The table holds formation energies for 7 crystals of space group C2/m. The values come from PBE calculations run in GPAW. No calculation lies behind the mean atomic mass. The formula fixes it.

```
crystal     formation energy (eV/atom)  mean atomic mass (u)
Ge3Sn                             0.03                  84.1
GeSnSb4Te8                       -0.02                 121.4
Bi4AsTe4I                        -0.17                 154.8
Al5Cu4Ag                         -0.17                  49.7
Ti2SiTe6                         -0.44                  98.8
Pd4SiGe                          -0.48                  87.7
Ta7NbC8                          -0.66                  91.0
```

Of all entries, Ge3Sn has the highest formation energy, at 0.03 eV/atom, and Ta7NbC8 the lowest, at -0.66 eV/atom. Knowing the formation energy of a crystal in this table says little about its mean atomic mass.